# Point defects in crystals that contain bromine: gap between filled and empty levels and maximum atomic spin moment

The following gap between filled and empty levels and maximum atomic spin moment values were obtained from CP2K calculations with PBE. The set comprised 12 point defects in crystals that contain bromine. The crystal structures had been relaxed with PBEsol beforehand.

```
crystal     crystal structure                                                                 defect  gap between filled and empty levels (eV)  max. spin moment of an atom (μB)
BaBrF                  P4/nmm                                           Ba vacancy, cell of 23 atoms                                      0.00                              0.00
Cs2SnBr6                Fm-3m                                           Cs vacancy, cell of 35 atoms                                      0.00                              0.05
Cs2BrCl                P4/mmm  Br vacancy, +1.2% biaxial strain in the (001) plane, cell of 31 atoms                                      0.15                              0.14
LiBrO4                      –                                       S-doped, sheet, cell of 24 atoms                                      0.31                              0.27
Sr2H2BrCl                P4mm                                            H vacancy, cell of 23 atoms                                      0.85                              0.31
K2PdBr4                P4/mmm                                                               16.7% Cu                                      0.88                              0.44
Sr2BBrN2                 R-3m                                           Sr vacancy, cell of 23 atoms                                      0.55                              0.53
BiBrO                       –                                      Sn-doped, sheet, cell of 24 atoms                                      0.41                              0.53
Pb2BrClF2                P4mm                                    Pb-on-Br antisite, cell of 24 atoms                                      0.00                              0.58
Cs3RbI2Br2               R-3m                                             Te-doped, cell of 32 atoms                                      0.00                              0.87
Cs2IBr                 P4/mmm                                             Se-doped, cell of 32 atoms                                      0.30                              0.98
LiCrPBr                  P3m1                                              S-doped, cell of 36 atoms                                      0.00                              3.39
```

The gap between filled and empty levels and the maximum atomic spin moment appeared unrelated for this set.